Below are effective hole mass, band gap and effective electron mass for 9 crystals of space group F-43m that contain oxygen. Every value is a calculated result. The calculations used r2SCAN and were run in VASP. Before these calculations, the structures had been relaxed with PBEsol.

```
crystal     hole mass (mₑ)  band gap (eV)  electron mass (mₑ)
HgSO4                 5.90           2.31                0.46
CaMgCr4O8             3.91           2.09                1.03
BaSrTiPbO6            1.16           2.09                0.37
MgZnAl4O8             1.12           5.22                0.38
MgAl4CdO8             1.12           4.28                0.36
Li5PO                 0.44           1.28                0.23
Li5AsO                0.34           0.98                0.17
Li5SbO                0.34           1.37                0.20
Li5BiO                0.20           0.66                0.09
```

The band gap and the effective electron mass mostly rise together. Where the band gap is larger, the effective electron mass is usually larger too. MgAl4CdO8 and CaMgCr4O8 are an example of an exception. Although the band gap of MgAl4CdO8 is larger, at 4.28 eV against 2.09 eV, its effective electron mass is smaller, at 0.36 mₑ against 1.03 mₑ.